Poisson's ratio and elastic constant C44 of elemental crystals

Listed below are 13 elemental crystals together with their Poisson's ratio and elastic constant C44. These values were obtained from calculations with LDA performed in SIESTA 5.4.2.

```
crystal  structure  Poisson's ratio  C44 (GPa)
C          diamond            0.084     584.92
Se          P3_121            0.247      54.11
Sb            R-3m            0.231      43.99
Ge        P6_3/mmc            0.219      37.84
As           Pm-3m            0.298      23.99
Mg             hcp            0.268      23.63
Mg            R-3m            0.273      21.20
Sn        P6_3/mmc            0.276      19.73
Sn          I4/mmm            0.395      13.82
Al             hcp            0.370      12.77
Ge           Pm-3m            0.353      11.16
Si           Pm-3m            0.377      10.55
Bi           Pm-3m            0.345       5.80
```

Among these crystals, C had the lowest Poisson's ratio (0.084) and Sn (I4/mmm) the highest (0.395). In most cases, a higher Poisson's ratio was accompanied by a lower elastic constant C44. This did not hold for Sn (I4/mmm) and Bi. The Poisson's ratio of Sn (I4/mmm), 0.395, exceeded that of Bi, 0.345, but the elastic constant C44 of Sn (I4/mmm) was higher, at 13.82 GPa against 5.80 GPa.